Entries: 6 crystals of space group P6_322. Columns: formation energy, density and lattice parameter a, as calculated with PBE in CP2K. Mean atomic mass comes from the formula alone, not from the calculations.

| crystal | formation energy (eV/atom) | mean atomic mass (u) | density (g/cm³) | a (Å) |
|---|---|---|---|---|
| NbAl5 | −0.207 | 38 | 3.8 | 5.0107 |
| Al5Mo | −0.246 | 38 | 4.1 | 4.9139 |
| Nb3CN2 | −0.961 | 53 | 8.0 | 5.2520 |
| TaAl5 | −0.159 | 53 | 5.4 | 5.0115 |
| Al5W | −0.155 | 53 | 5.7 | 4.9103 |
| Nb3C2N | −0.728 | 53 | 7.9 | 5.3313 |

The density is highest for Nb3CN2 and lowest for NbAl5, at 8.0 g/cm³ and 3.8 g/cm³. In most cases a higher mean atomic mass comes with a higher density. Mean density: 6.6 g/cm³ for the 3 crystals that contain niobium, 5.1 g/cm³ for the rest.